Table: Fermi velocity and density of states near the Fermi level of crystals that contain hafnium

The table below lists the Fermi velocity and density of states near the Fermi level of 11 crystals that contain hafnium, calculated with WC in Quantum ESPRESSO 7.5. Each crystal structure was first relaxed with PBE, and the calculations were then performed on the relaxed structures. The mean atomic mass is not a result of the calculations. It follows directly from the chemical formula.

| crystal | mean atomic mass (u) | mean Fermi velocity (×10⁵ m/s) | DOS within 0.2 eV of the Fermi level (states/eV per atom) |
|---|---|---|---|
| ZrHfCN (R3m) | 73.9 | 8.36 | 0.24 |
| HfTiCN (P4/mmm) | 63.1 | 6.75 | 0.29 |
| HfTiCN (R3m) | 63.1 | 6.44 | 0.31 |
| BaHfBiSb (R3m) | 161.6 | 5.62 | 0.24 |
| BaHfBiAs (R3m) | 149.9 | 5.49 | 0.29 |
| HfPdBi (I4mm) | 164.6 | 5.34 | 0.48 |
| Hf2SiGe (Pmmm) | 114.4 | 4.77 | 0.45 |
| HfVCN (R3m) | 63.9 | 3.93 | 0.46 |
| Zr2HfGa (Heusler) | 107.7 | 2.62 | 1.29 |
| Zr2HfIn (Heusler) | 118.9 | 2.31 | 1.44 |
| HfMoC (P3m1) | 95.5 | 2.12 | 0.66 |

At the top of the range for Fermi velocity is ZrHfCN, with 8.36 ×10⁵ m/s. At the bottom is HfMoC, with 2.12 ×10⁵ m/s. The density of states near the Fermi level and the Fermi velocity broadly move in opposite directions. A crystal with a higher density of states near the Fermi level will usually have a lower Fermi velocity, though not always. The trend does not hold everywhere. Compare HfTiCN (P4/mmm) and BaHfBiSb, with a density of states near the Fermi level of 0.29 states/eV per atom and 0.24 states/eV per atom respectively. Although HfTiCN (P4/mmm) has the higher density of states near the Fermi level, its Fermi velocity of 6.75 ×10⁵ m/s is higher than the 5.62 ×10⁵ m/s found for BaHfBiSb. Of the crystals in the table, 4 contain nitrogen. Their mean Fermi velocity is 6.37 ×10⁵ m/s, whereas that of the rest is 4.04 ×10⁵ m/s.